We compute the ionisation energy, band gap and electron affinity of 9 sheets that contain hafnium with PBE, using GPAW, and collect the results in the table. A relaxation with PBE+D3(BJ) precedes these calculations and fixes the structures.

<table>
<tr><th>crystal</th><th>form</th><th>ionisation energy (eV)</th><th>band gap (eV)</th><th>electron affinity (eV)</th></tr>
<tr><td>HfSe2</td><td>5 layers</td><td>5.41</td><td>0.284</td><td>5.1</td></tr>
<tr><td>Hf3TiSe7S</td><td>2 layers</td><td>5.54</td><td>0.306</td><td>5.2</td></tr>
<tr><td>HfTiS4</td><td>2 layers</td><td>6.01</td><td>0.309</td><td>5.7</td></tr>
<tr><td>HfPt3Se8</td><td>2 layers</td><td>5.02</td><td>0.314</td><td>4.7</td></tr>
<tr><td>ZrHf3Se4S4</td><td>2 layers</td><td>5.70</td><td>0.504</td><td>5.2</td></tr>
<tr><td>ZrHfSe2S2</td><td>2 layers</td><td>5.71</td><td>0.543</td><td>5.2</td></tr>
<tr><td>Hf3Se2S4</td><td>2 layers</td><td>5.88</td><td>0.673</td><td>5.2</td></tr>
<tr><td>ZrHfS4</td><td>single layer</td><td>6.37</td><td>1.096</td><td>5.3</td></tr>
<tr><td>HfBrN</td><td>2 layers</td><td>6.09</td><td>2.121</td><td>4.0</td></tr>
</table>

Where the ionisation energy is higher, the band gap is usually larger too. An exception is Hf3TiSe7S, whose ionisation energy of 5.54 eV is higher than that of HfPt3Se8 (5.02 eV), while its band gap, 0.306 eV, is smaller than that of HfPt3Se8, 0.314 eV. The ionisation energy ranges from 5.02 eV for HfPt3Se8 to 6.37 eV for ZrHfS4. Averaged over the 6 crystals that contain selenium, the ionisation energy comes to 5.54 eV, against 6.16 eV for the rest.